Crystals of four elements: band gap and effective electron mass

The table lists the band gap and effective electron mass of 13 crystals of four elements, calculated with GLLB-SC in GPAW. The geometries come from a prior relaxation with PBE+D3(BJ). Some of these crystals exist only on paper. Calculations like these cannot tell whether each of them can be made.

| crystal | band gap (eV) | electron mass (mₑ) |
|---|---|---|
| ZrPbBr2O2 (P4mm) | 3.709 | 1.468 |
| SrZrBr2O2 (P4mm) | 4.814 | 1.110 |
| Hf2TiSe3S3 (P3m1) | 0.541 | 0.812 |
| Ba2SnPbF8 (P4mm) | 5.640 | 0.675 |
| Ca2SnPbF8 (P4mm) | 5.542 | 0.671 |
| Sr2SnPbF8 (P4mm) | 5.626 | 0.660 |
| W3MoTe2Se6 (P3m1) | 0.971 | 0.553 |
| ZrHfSe2S2 (P2/m) | 1.043 | 0.481 |
| Zr3SnSe7S (P3m1) | 0.842 | 0.475 |
| CdHgI2Br2 (P-4m2) | 2.232 | 0.319 |
| Sb4Te4SeS (Cm) | 0.483 | 0.311 |
| CdPbSeS (P3m1) | 0.402 | 0.242 |
| Bi3SbTe4Se2 (Pm) | 0.398 | 0.109 |

No crystal in the table exceeds the effective electron mass of ZrPbBr2O2, 1.468 mₑ, and none falls below that of Bi3SbTe4Se2, 0.109 mₑ. Crystals with larger band gaps mostly have larger effective electron masses as well. CdHgI2Br2 and Hf2TiSe3S3 go against this. CdHgI2Br2 has the larger band gap (2.232 eV against 0.541 eV), yet its effective electron mass, 0.319 mₑ, is smaller than that of Hf2TiSe3S3, 0.812 mₑ. A mean effective electron mass of 0.966 mₑ holds for the 3 crystals that contain bromine. The rest average 0.499 mₑ. With one element moving down its group, the effective electron mass does not change steadily in one direction (Ca2SnPbF8 0.671 mₑ, Sr2SnPbF8 0.660 mₑ, Ba2SnPbF8 0.675 mₑ).